Crystals of space group P-6m2 and their calculated maximum atomic spin moments

The table summarizes the maximum atomic spin moments computed for 11 crystals of space group P-6m2, using the optB88-vdW method as implemented in SIESTA. The crystal structures were not relaxed in these calculations but taken from a prior relaxation with PBE+D3(BJ). Mean atomic masses were obtained from the formulae rather than from the calculations.

<table>
<tr><th>crystal</th><th>max. spin moment of an atom (μB)</th><th>mean atomic mass (u)</th></tr>
<tr><td>LaVSe4</td><td>2.22</td><td>84.29</td></tr>
<tr><td>VInTe2Se2</td><td>1.32</td><td>96.48</td></tr>
<tr><td>VBiSe4</td><td>1.22</td><td>95.97</td></tr>
<tr><td>YVSe4</td><td>1.17</td><td>75.96</td></tr>
<tr><td>VSbSe4</td><td>1.12</td><td>81.43</td></tr>
<tr><td>VAsSe4</td><td>1.09</td><td>73.62</td></tr>
<tr><td>VWSe2S2</td><td>0.71</td><td>76.14</td></tr>
<tr><td>VWMo2S8</td><td>0.71</td><td>56.93</td></tr>
<tr><td>VInSe2S2</td><td>0.60</td><td>64.64</td></tr>
<tr><td>Re3WSe4S4</td><td>0.00</td><td>98.88</td></tr>
<tr><td>ReWSe4</td><td>0.00</td><td>114.32</td></tr>
</table>

For the series VAsSe4 1.09 μB, VSbSe4 1.12 μB, VBiSe4 1.22 μB, obtained by moving one element down its group, each step is accompanied by an increase in maximum atomic spin moment. The mean atomic mass and the maximum atomic spin moment of the listed crystals do not appear to be correlated in any clear way. The mean maximum atomic spin moment is 0.35 μB for the 4 members that contain tungsten and 1.25 μB for the remainder of the set.